### Table of volume per atom, longitudinal speed of sound and estimated Vickers hardness for crystals that contain phosphorus

This table contains 10 crystals that contain phosphorus together with their volume per atom, longitudinal speed of sound and estimated Vickers hardness, each calculated with PBE as implemented in VASP.

```
crystal     structure  volume per atom (Å³)  longitudinal speed of sound (km/s)  estimated Vickers hardness (GPa)
B4P3N           P-43m                10.209                                11.9                             27.50
AlB3SbP3         Amm2                15.246                                 6.9                              8.83
Al2BAs2P         Imm2                19.134                                 6.7                              8.23
Ga3InP4         P-43m                22.173                                 5.6                              6.70
Al5As2P3        I-4m2                21.889                                 6.9                              6.66
Ga2InP3          P3m1                22.674                                 5.4                              6.35
Al2InP3        Cmc2_1                22.486                                 6.3                              6.10
Ga4SbAs2P          Cm                24.477                                 4.7                              5.84
Ga5Sb2As2P       Imm2                25.470                                 4.5                              5.44
InP              R-3m                26.678                                 4.5                              4.51
```

In general, the estimated Vickers hardness is lower where the volume per atom is larger. One deviation concerns Ga3InP4 and Al5As2P3: with 22.173 Å³ against 21.889 Å³, Ga3InP4 has the larger volume per atom, yet its estimated Vickers hardness, 6.70 GPa, is higher than the 6.66 GPa of Al5As2P3. Averaged over the 3 crystals that contain boron, the volume per atom is 14.863 Å³, while the other crystals give a mean of 23.692 Å³. Measured volumes are generally slightly smaller than those from PBE, and measured densities slightly higher.